### Calculated values: band gap and mean nearest-neighbour distance of crystals of space group F-43m that contain hydrogen

All values in the table were calculated with PBE in VASP and give the band gap and mean nearest-neighbour distance of 7 crystals of space group F-43m that contain hydrogen.

```
crystal,band gap (eV),mean nearest-neighbour distance (Å)
BaAlCuH6,0.0,1.9407
BaInCuH6,0.0,1.9459
BaGaCuH6,0.0,1.9676
NaLiSiH6,1.5,1.7399
BaNaSrLiH6,2.0,2.1297
CsRbKScH6,2.9,2.3291
KBH4,6.2,1.4962
```

No clear relation between mean nearest-neighbour distance and band gap appears in these data. Averaged over the 3 crystals that contain copper, the band gap is 0.0 eV. The remaining crystals average 3.1 eV.